**Calculated elastic constant C13, formation energy, minimum direct gap and elastic constant C12 of crystals that contain tantalum**

The table lists the elastic constant C13, formation energy, minimum direct gap and elastic constant C12 of 10 crystals that contain tantalum. All values were calculated with PBE in the unnamed plane-wave code. These calculations leave open whether each crystal can be prepared. A number of them exist only on paper.

```
crystal    structure  C13 (GPa)  formation energy (eV/atom)  minimum direct gap (eV)  C12 (GPa)
TaAgS3           R3c      46.75                     -0.5535                    1.045         66
K4TaSbO6          P3       1.51                     -1.8516                    3.127         38
TaNbAg2O6       P4/m      89.71                     -1.9016                    1.364        127
Na2TaAsO6        R-3      87.72                     -1.9793                    2.504         86
Li2TaAsO6         R3      96.79                     -2.0659                    3.174         50
Li2TaNbO6       P4/m      50.19                     -2.5422                    2.413        104
Li2TaNbO6        R-3      96.40                     -2.6210                    2.966         49
NaLiTa2O6        R32      90.27                     -2.6496                    3.065         51
LiTaO3           R3c      74.70                     -2.7081                    3.818         50
Ba2ScTaO6     P4/mmm      76.07                     -3.1345                    1.331         84
```

Across the table, the elastic constant C12 is highest for TaNbAg2O6 and lowest for K4TaSbO6. The two values are 127 GPa and 38 GPa. Where the minimum direct gap is larger, the elastic constant C12 is usually lower. A counterexample is found in Li2TaNbO6 (P4/m) and TaAgS3. With 2.413 eV against 1.045 eV, Li2TaNbO6 (P4/m) has the larger minimum direct gap. With 104 GPa against 66 GPa, its elastic constant C12 is still higher than that of TaAgS3.